The following table summarises calculated formation energy, density and volume per atom for 15 crystals that contain tantalum, obtained with PBE in CP2K. The mean atomic mass given in the table is not a calculated result but follows directly from the chemical formula. Compared with measurement, PBE generally overestimates volumes slightly, which leads to slightly low densities.

```
crystal,structure,mean atomic mass (u),formation energy (eV/atom),density (g/cm³),volume per atom (Å³)
Li2TaNbO6,P4mm,38,-2.60,5.0,12.7
ScTaPb2O6,P4/mmm,74,-2.39,8.9,13.7
TaAsO4,Pnna,53,-2.10,6.5,13.6
Ta2NbN3,P-62m,83,-1.30,12.1,11.4
Ta2Nb5P7,C2/m,75,-0.65,7.5,16.4
ZrTaSi4,F222,64,-0.50,6.8,15.6
Ta3Te4,P6_3/m,150,-0.34,9.4,26.5
HfTaGaCo3,P-6m2,101,-0.32,12.3,13.7
TiTa4Al18W,Cmmm,60,-0.30,6.3,15.7
TaSiGe,F222,94,-0.24,9.9,15.7
Ta3SbSe10,P4mm,104,-0.14,3.9,44.3
TaAl10Co,R-3,42,-0.13,4.6,15.5
Ta3Nb3Sn2,Pmm2,132,-0.04,11.6,19.0
Ta4Ge3,R3m,135,0.09,12.9,17.4
Li4Hf2TaV,Pmm2,77,0.41,6.9,18.5
```

At 12.9 g/cm³, the density of Ta4Ge3 is highest among these crystals, and at 3.9 g/cm³, that of Ta3SbSe10 is lowest. In these crystals, a higher density generally goes along with a higher mean atomic mass. Comparing ScTaPb2O6 with Ta3SbSe10 shows a departure from the tendency: ScTaPb2O6 has the higher density (8.9 g/cm³ versus 3.9 g/cm³) but the lower mean atomic mass (74 u versus 104 u). The heavier atoms of Ta3SbSe10 would by themselves make it denser than ScTaPb2O6. They are, however, spread over more room (44.3 Å³ per atom against 13.7 Å³), and this more than compensates, so that Ta3SbSe10 ends up with the lower density.